Listed here are the outward shift of the neighbours, maximum shift of a host atom and defect formation energy of 12 point defects in crystals that contain phosphorus. Each value was computed with PBEsol in VASP 6.6.1.

```
crystal    crystal structure                                                                  defect  mean outward shift of neighbours (Å)  max. shift of a host atom (Å)  defect formation energy (eV)
Al4AsP3                P-43m                                      As-on-P antisite, cell of 32 atoms                                   0.1                          0.063                           0.3
In4AsP3                 Amm2                                      P-on-As antisite, cell of 32 atoms                                  -0.1                          0.065                          -0.1
AlGa2InP4              P-4m2                                     Ga-on-In antisite, cell of 32 atoms                                  -0.1                          0.136                          -0.5
MgCuP                   Pnma                                            Cu vacancy, cell of 23 atoms                                   0.0                          0.136                           0.4
TaNbP4                    Cm                                      P-on-Ta antisite, cell of 36 atoms                                   0.0                          0.161                           4.2
ZrP2                    Pnma                                            Zr vacancy, cell of 23 atoms                                   0.0                          0.243                           1.9
In2BAsP2               I-4m2                                     In-on-As antisite, cell of 30 atoms                                   0.1                          0.304                           1.4
GaBAsP                   R3m   P vacancy, −1.2% biaxial strain in the (0001) plane, cell of 27 atoms                                   0.2                          0.447                           1.8
Al2GaBP3N               Amm2                                            Ga vacancy, cell of 31 atoms                                   0.3                          0.518                           3.0
Al4Sb2AsP                 Cm                              Sb vacancy (site 2 of 2), cell of 31 atoms                                  -0.3                          0.893                           2.3
GaIn3As3P                R3m                                             P vacancy, cell of 31 atoms                                  -0.2                          0.996                           2.2
AlInAsP                  R3m  Al vacancy, −1.5% biaxial strain in the (0001) plane, cell of 27 atoms                                  -0.6                          2.188                           2.5
```

Where the defect formation energy is higher, the maximum shift of a host atom is mostly larger as well. One exception is the P-on-Ta antisite in TaNbP4 against the P vacancy in GaIn3As3P. The P-on-Ta antisite in TaNbP4 has the higher defect formation energy (4.2 eV against 2.2 eV), but its maximum shift of a host atom is smaller: 0.161 Å against 0.996 Å. The maximum shift of a host atom is largest for the Al vacancy in AlInAsP (2.188 Å) and smallest for the As-on-P antisite in Al4AsP3 (0.063 Å).

The defects carry no charge. Atoms are exchanged with the pure elements in the energies given.